A table of crystals that contain sulfur with their density, mean nearest-neighbour distance and formation energy

In this exercise we look at 18 crystals that contain sulfur. For each one, the density, mean nearest-neighbour distance and formation energy were calculated with rev-vdW-DF2, using VASP 6.6.1.

```
crystal      structure  density (g/cm³)  mean nearest-neighbour distance (Å)  formation energy (eV/atom)
Te3CS               Cm              5.9                                2.371                        0.67
Te2S              Fmm2              5.2                                2.495                        0.13
GeS2          P6_3/mmc              4.1                                2.516                       -0.02
Pt4Te3Se4S          Pm              9.7                                2.582                       -0.11
GeS           wurtzite              3.4                                2.478                       -0.19
MoSn3Se6S2        P3m1              5.9                                2.682                       -0.21
Ga3AsSeS2           Cm              4.4                                2.504                       -0.21
PdBi2S6           C2/m              5.6                                2.371                       -0.31
Sn6Se11S            Cm              5.7                                2.723                       -0.35
Bi4Te4SO          P2/m              7.8                                2.894                       -0.37
Bi2Sb6SeS11         Pm              5.2                                2.722                       -0.38
Pt4Se7S           P3m1              9.3                                2.521                       -0.38
FeAuSO             R3m              8.5                                2.237                       -0.47
TaPt2SnS8         P2/m              6.5                                2.445                       -0.58
PtW3S8           P-6m2              7.6                                2.424                       -0.67
Cr3CoS4Br4        Amm2              4.3                                2.368                       -0.81
HfWS4            P-6m2              6.9                                2.484                       -1.16
Zr5TeSe8S         P3m1              5.5                                2.692                       -1.35
```

- Of all the crystals listed, Bi4Te4SO has the largest mean nearest-neighbour distance, 2.894 Å, while FeAuSO has the smallest, 2.237 Å.
- There is no obvious tendency linking mean nearest-neighbour distance and formation energy among these crystals.
- Look at Te2S next to HfWS4: a mean nearest-neighbour distance of 2.495 Å against 2.484 Å is hardly a difference, but a formation energy of 0.13 eV/atom against -1.16 eV/atom clearly is.